### Volume per atom, minimum optical phonon frequency, shear modulus and Poisson's ratio of crystals of space group Cmmm

PET-OMat-S calculations in UPET supplied the volume per atom, minimum optical phonon frequency, shear modulus and Poisson's ratio of the 8 crystals of space group Cmmm in the following table.

```
crystal      volume per atom (Å³)  min. optical phonon at Γ (cm⁻¹)  shear modulus (GPa)  Poisson's ratio
Ti8CN3                      12.61                           161.52                120.7           0.2429
MnCu5                       12.20                           144.98                 48.5           0.3346
NbW2MoSi8                   13.92                           107.53                150.0           0.2021
ZrGeO4                      11.46                           100.19                 97.3           0.2872
CrPt5                       15.07                            89.19                 78.5           0.3404
AlIn3Ni2                    18.93                            70.21                 32.9           0.3207
Al8Ni5Cu2Rh                 12.51                            57.61                 65.4           0.3110
ZrHfV2N4                    10.64                          −120.83                134.9           0.2632
```

Of the crystals in the table, CrPt5 has the highest Poisson's ratio, at 0.3404, and NbW2MoSi8 the lowest, at 0.2021. The shear modulus and the Poisson's ratio broadly run against each other: crystals whose shear modulus is higher mostly have a lower Poisson's ratio. CrPt5 and AlIn3Ni2 do not fit the pattern. With 78.5 GPa, CrPt5 has a higher shear modulus than AlIn3Ni2 with 32.9 GPa, yet the Poisson's ratio of CrPt5 (0.3404) is higher than that of AlIn3Ni2 (0.3207). Where the table gives a negative phonon frequency, this is taken to be an imaginary one, signifying that the structure cannot be regarded as stable in this form. Calculations of this kind do not show whether all of these crystals can be made, and some of them exist only on paper.